# Gap between filled and empty levels, maximum shift of a host atom and maximum atomic spin moment of point defects in crystals that contain yttrium

The values in this table are calculated gap between filled and empty levels, maximum shift of a host atom and maximum atomic spin moment for 13 point defects in crystals that contain yttrium, obtained with PBEsol as implemented in Quantum ESPRESSO 7.5.

| crystal | crystal structure | defect | gap between filled and empty levels (eV) | max. shift of a host atom (Å) | max. spin moment of an atom (μB) |
|---|---|---|---|---|---|
| YNbO4 | C2/c | Y vacancy, cell of 23 atoms | 0.000 | 0.30 | 0.524 |
| YAsO4 | I4_1/amd | Y interstitial, cell of 37 atoms | 0.065 | 0.77 | 0.104 |
| YScTa2O8 | P2 | H interstitial, cell of 25 atoms | 0.243 | 0.30 | 0.139 |
| Y2O3 | P-3m1 | H interstitial, cell of 31 atoms | 0.000 | 1.03 | 0.059 |
| Y2VGaO7 | Cm | Y vacancy, cell of 32 atoms | 0.224 | 0.63 | 0.530 |
| LaYP2O8 | I-4m2 | P vacancy (site 2 of 2), cell of 35 atoms | 0.644 | 0.41 | 1.239 |
| YScSi2O7 | C2 | Si vacancy, cell of 32 atoms | 0.176 | 0.91 | 0.388 |
| Y2SiGeO7 | Cm | Y vacancy, cell of 32 atoms | 0.000 | 0.90 | 0.420 |
| YAuO2 | P6_3/mmc | Y vacancy, cell of 31 atoms | 0.000 | 0.25 | 0.225 |
| LaYAl2O6 | Imm2 | Y vacancy, cell of 39 atoms | 0.000 | 0.28 | 0.251 |
| YPO4 | I4_1/amd | Y vacancy, cell of 35 atoms | 0.000 | 0.09 | 0.265 |
| Y2ScAlN4 | P-42m | Y vacancy, cell of 31 atoms | 0.083 | 0.32 | 0.399 |
| YTaO4 | P2/c | Ta vacancy, cell of 23 atoms | 0.000 | 0.73 | 0.792 |

No clear connection between the maximum shift of a host atom and the gap between filled and empty levels appears in these data. The H interstitial in Y2O3 has the largest maximum shift of a host atom, 1.03 Å, while the Y vacancy in YPO4 has the smallest, 0.09 Å.